The calculations used GLLB-SC as implemented in GPAW 26.7.0. They were carried out for 16 crystals of space group Pm. The table gives the resulting minimum direct gaps. Before these calculations, all structures were relaxed with r2SCAN. The mean atomic mass depends only on the formula. It is not an output of the calculations.

```
crystal	mean atomic mass (u)	minimum direct gap (eV)
Ti3GeO8	28.7	5.50
SiGe5N8	35.9	4.20
ZnAl2SnN4	36.8	1.98
HfTi3O8	37.5	5.44
Ga7BN8	38.2	3.59
SiGe2Sn3N8	45.8	2.38
Ga7BP8	46.7	1.75
Ta2NbVO10	47.6	3.01
Al3InAs4	61.9	2.18
Al3GaSb2As2	68.0	0.79
Ga7BAs8	68.6	0.84
AlGa2InAs4	72.6	0.70
Zn2Cd2Se3S	78.1	1.87
Zn3PbTe2Se2	102.1	1.59
Zn7HgTe8	104.9	1.38
Sn4Te2SeS	105.1	1.37
```

In most pairs of crystals, the one with the higher mean atomic mass has the smaller minimum direct gap. An exception appears with Zn3PbTe2Se2 and Al3GaSb2As2. With 102.1 u, Zn3PbTe2Se2 has the higher mean atomic mass, while Al3GaSb2As2 has 68.0 u. The minimum direct gap of Zn3PbTe2Se2, 1.59 eV, is larger than the 0.79 eV of Al3GaSb2As2. The largest minimum direct gap in the table belongs to Ti3GeO8, with 5.50 eV. The smallest belongs to AlGa2InAs4, with 0.70 eV.

Not every crystal listed has necessarily been made. Some exist only on paper. Calculations of this kind cannot decide the question.